## Crystals of three elements: volume per atom and Drude plasma energy

I ran r2SCAN calculations in the unnamed code on 8 crystals of three elements to get their volume per atom and Drude plasma energy. The table gives the results. The mean atomic mass is not a result of the calculations. It follows directly from the formula.

```
crystal   structure  mean atomic mass (u)  volume per atom (Å³)  Drude plasma energy (eV)
Cu2AgSn       P-6m2                  88.4                17.741                       8.2
Ti2TaMo3     P4/mmm                  94.1                16.053                       7.4
Cu2AgPt      I4/mmm                 107.5                13.823                       6.6
Cu2RuMo      P4/mmm                  81.0                13.115                       6.0
TiTaAl4        Amm2                  56.1                15.783                       4.5
Ti2GaMo      P4/mmm                  65.4                15.736                       4.2
HfTaSi         Fmmm                 129.2                17.056                       4.0
Hf2TiSi3      P-3m1                  81.5                18.179                       2.5
```

As far as I can tell, the Drude plasma energy and the volume per atom vary independently in this table. The 3 crystals that contain copper have a mean Drude plasma energy of 6.9 eV, the others one of 4.5 eV.